Collected here are the formation energy and elastic constant C33 of 9 crystals that contain cadmium. None of the values is taken from experiment, since each was obtained in a rev-vdW-DF2 calculation with VASP.

<table>
<tr><th>crystal</th><th>formation energy (eV/atom)</th><th>C33 (GPa)</th></tr>
<tr><td>Al2CdSnO6 (P-3m1)</td><td>-2.20</td><td>63.0</td></tr>
<tr><td>CdPb2Cl6 (P3m1)</td><td>-1.22</td><td>19.4</td></tr>
<tr><td>CdH2O2 (P-3m1)</td><td>-1.11</td><td>54.7</td></tr>
<tr><td>CdPb2Br6 (P3m1)</td><td>-1.11</td><td>19.5</td></tr>
<tr><td>Cd3H4O5 (P-3m1)</td><td>-1.10</td><td>67.5</td></tr>
<tr><td>CdPb2I6 (P3m1)</td><td>-0.91</td><td>20.2</td></tr>
<tr><td>CdSe (P6_3/mmc)</td><td>-0.46</td><td>67.7</td></tr>
<tr><td>CdSe (NiAs type)</td><td>-0.45</td><td>109.9</td></tr>
<tr><td>Cd2TeSe (P4/mmm)</td><td>-0.35</td><td>101.6</td></tr>
</table>

The elastic constant C33 spans a range from 19.4 GPa for CdPb2Cl6 up to 109.9 GPa for CdSe (NiAs type). As a rule, though not without exceptions, the crystals with a higher elastic constant C33 are also those with a higher formation energy. One pair that departs from this trend is Al2CdSnO6 and CdPb2Br6. Although the elastic constant C33 of Al2CdSnO6 is higher (63.0 GPa compared with 19.5 GPa), its formation energy of -2.20 eV/atom is lower than the -1.11 eV/atom found for CdPb2Br6. The elastic constant C33 increases steadily along CdPb2Cl6 19.4 GPa, CdPb2Br6 19.5 GPa, CdPb2I6 20.2 GPa, a series in which one element descends through its group while the rest of the formula is kept. Splitting the table into the 3 crystals that contain lead and the rest, we obtain mean elastic constant C33 values of 19.7 GPa and 77.4 GPa, respectively.